# Crystals that contain sulfur: band gaps

Below you'll find band gaps for 8 crystals that contain sulfur. These are calculated values. I used SIESTA with LDA. I didn't relax the structures with the method used here. They had been relaxed with r2SCAN+D3(BJ) beforehand. The mean atomic mass is not a result of the runs. It comes from the formula.

```
crystal          mean atomic mass (u)  band gap (eV)
ZrWSeS3 (P3m1)                   75.0           0.00
Sb2S3 (Pnma)                     67.9           1.16
ZrTaW2SeS7 (Pm)                  78.6           0.00
WMo3S8 (Pmm2)                    60.7           0.81
TiW3SeS7 (P3m1)                  75.2           0.00
WMoSe2S2 (P3m1)                  83.6           0.47
WMo3Te4S4 (Pm)                   92.5           0.00
Ga4Se3S (P3m1)                   68.5           0.87
```

If you sort by band gap, the mean atomic mass mostly drops as you go. A larger band gap tends to mean a lower mean atomic mass. It doesn't hold for every pair. WMoSe2S2 has a band gap of 0.47 eV and ZrWSeS3 one of 0.00 eV. Still, the mean atomic mass of WMoSe2S2 (83.6 u) is higher than that of ZrWSeS3 (75.0 u).

Band gaps from LDA are usually smaller than measured ones. Calculations like these cannot show that every crystal here can be made. Some of them are only known on paper.